Calculations with UPET at the PET-MAD-S 1.6 level yielded the formation energy, lattice parameter a and density reported below for 15 crystals of space group P3m1 that contain nitrogen.

```
crystal         formation energy (eV/atom)  a (Å)  density (g/cm³)
AlBAsN                               -0.40  3.089            4.027
YAl5N6                               -1.52  3.204            3.682
AlGa2AsN2                            -0.55  3.354            5.272
Al2Ga4In6As9N3                       -0.20  3.964            5.396
ScIn2BN4                             -0.38  3.368            5.420
AlBSbN                               -0.09  3.261            4.809
ScAlIn4As2N4                         -0.34  3.639            5.657
Ti3Al2RuN2                           -0.96  2.993            5.210
AlBPN                                -0.63  3.164            2.992
Al3InAsN3                            -0.72  3.372            4.587
HfNbCN                               -1.25  3.096           10.797
AlGa5In2N8                           -0.59  3.258            6.071
Ta2VCN2                              -1.05  2.909           12.168
In3SbPN                               0.02  4.050            5.748
HfMoCN                               -0.87  3.023           11.518
```

In general, a larger lattice parameter a goes along with a higher formation energy in this set. For YAl5N6 and HfMoCN the tendency does not hold. With 3.204 Å, the lattice parameter a of YAl5N6 is larger than the 3.023 Å of HfMoCN, yet its formation energy, -1.52 eV/atom, is lower than -0.87 eV/atom.